**Calculated lattice parameter c and density of states near the Fermi level for crystals of space group R-3m that contain molybdenum**

Below you'll find lattice parameter c and density of states near the Fermi level for 9 crystals of space group R-3m that contain molybdenum. These are calculated values. I used SIESTA 5.4.2 with optB88-vdW. I didn't calculate the mean atomic mass. It's taken from the formula of each crystal.

```json
[
  {"crystal": "Ta2Mo3", "c (Å)": 14.039, "mean atomic mass (u)": 130, "DOS within 0.2 eV of the Fermi level (states/eV per atom)": 0.511},
  {"crystal": "Nb2Mo3", "c (Å)": 13.975, "mean atomic mass (u)": 95, "DOS within 0.2 eV of the Fermi level (states/eV per atom)": 0.600},
  {"crystal": "Ti2Mo3", "c (Å)": 13.958, "mean atomic mass (u)": 77, "DOS within 0.2 eV of the Fermi level (states/eV per atom)": 0.953},
  {"crystal": "TiMo", "c (Å)": 12.168, "mean atomic mass (u)": 72, "DOS within 0.2 eV of the Fermi level (states/eV per atom)": 1.266},
  {"crystal": "RuMoN2", "c (Å)": 13.552, "mean atomic mass (u)": 56, "DOS within 0.2 eV of the Fermi level (states/eV per atom)": 0.797},
  {"crystal": "NbMoN2", "c (Å)": 14.824, "mean atomic mass (u)": 54, "DOS within 0.2 eV of the Fermi level (states/eV per atom)": 0.720},
  {"crystal": "ZrMoN2", "c (Å)": 15.060, "mean atomic mass (u)": 54, "DOS within 0.2 eV of the Fermi level (states/eV per atom)": 0.570},
  {"crystal": "CrMoN2", "c (Å)": 15.333, "mean atomic mass (u)": 44, "DOS within 0.2 eV of the Fermi level (states/eV per atom)": 0.554},
  {"crystal": "VMoN2", "c (Å)": 15.523, "mean atomic mass (u)": 44, "DOS within 0.2 eV of the Fermi level (states/eV per atom)": 0.898}
]
```

For lattice parameter c, VMoN2 is at the top with 15.523 Å. TiMo is at the bottom with 12.168 Å. If you sort by lattice parameter c, the mean atomic mass mostly drops as you go. A larger lattice parameter c tends to mean a lower mean atomic mass. It doesn't hold for every pair. Ta2Mo3 has a lattice parameter c of 14.039 Å and TiMo one of 12.168 Å. Still, the mean atomic mass of Ta2Mo3 (130 u) is higher than that of TiMo (72 u). Another case is Nb2Mo3 against RuMoN2. With 13.975 Å against 13.552 Å, Nb2Mo3 has the larger lattice parameter c. Even so, its mean atomic mass is higher: 95 u for Nb2Mo3 and 56 u for RuMoN2.